Listed here are 15 films with (100) faces with their electron affinity and minimum direct gap. These are calculated values, obtained with HSE06 in VASP 6.6.1, not measurements. Before these calculations, the structures had been relaxed with another method, LDA.

| crystal | crystal structure | film | electron affinity (eV) | minimum direct gap (eV) |
|---|---|---|---|---|
| NbAlO4(100) | Cmmm | 9.5 Å | 6.6 | 0.90 |
| ScIn3Te2Se2(100) | – | 8 Å, Se at the surface | 4.5 | 1.38 |
| CuBiSeO(100) | P4/nmm | 3.9 Å | 3.0 | 1.39 |
| In3SbAsP(100) | Imm2 | 8.6 Å | 3.6 | 1.40 |
| ScIn3Te2S2(100) | – | 8 Å, S at the surface | 4.6 | 1.43 |
| Si3Ge(100) | C2/m | 18.9 Å, H-capped | 3.6 | 1.48 |
| Bi2Se3(100) | Pnma | 17.5 Å | 4.1 | 1.59 |
| Sc2GeTe2Se2(100) | Imm2 | 5.6 Å | 3.7 | 1.72 |
| SiGe2(100) | Pmn2_1 | 7.8 Å, H-capped | 3.0 | 1.92 |
| Pb5SeS4(100) | I4/mmm | 4.2 Å | 2.9 | 2.51 |
| SiSn(100) | Pmma | 4.1 Å, H-capped | 2.8 | 2.65 |
| Hf3Ti2O10(100) | – | 9 Å, Ti at the surface | 3.6 | 3.13 |
| Ga2S3(100) | Imm2 | 7.3 Å | 3.7 | 3.49 |
| CeO2(100) | I4_1/amd | 8.5 Å | 2.6 | 3.50 |
| Zr2Hf3O10(100) | – | 9 Å, Zr at the surface | 1.5 | 4.47 |

Broadly, the electron affinity moves against the minimum direct gap: a larger minimum direct gap mostly goes with a smaller electron affinity. One exception is Sc2GeTe2Se2(100). Its minimum direct gap is larger than that of CuBiSeO(100) (1.72 eV against 1.39 eV), yet its electron affinity is larger (3.7 eV against 3.0 eV). Averaged over the 3 crystals that contain indium, the minimum direct gap is 1.40 eV, compared with 2.40 eV for the rest. The largest minimum direct gap in the table belongs to Zr2Hf3O10(100) (4.47 eV). The smallest minimum direct gap belongs to NbAlO4(100) (0.90 eV).